### Table of shear modulus and effective electron mass for crystals that contain zinc

For 7 crystals that contain zinc, shear modulus and effective electron mass were calculated with PBEsol in VASP and are tabulated below.

| crystal | shear modulus (GPa) | electron mass (mₑ) |
|---|---|---|
| Zn2Cd2SeS3 (Fmm2) | 23.24 | 0.119 |
| Zn3HgS4 (P3m1) | 27.43 | 0.126 |
| Zn5TeSeS3 (Imm2) | 29.56 | 0.126 |
| ZnF2 (rutile) | 35.26 | 0.423 |
| HfZn2O4 (spinel) | 47.44 | 0.332 |
| CaZn3O4 (Pm-3m) | 78.66 | 0.158 |
| HfZn2SnO6 (R3) | 78.82 | 0.289 |

Where the shear modulus is higher, the effective electron mass is usually larger too. One case against the tendency is CaZn3O4 versus ZnF2: shear modulus 78.66 GPa against 35.26 GPa, but effective electron mass 0.158 mₑ against 0.423 mₑ, so the effective electron mass of CaZn3O4 is smaller.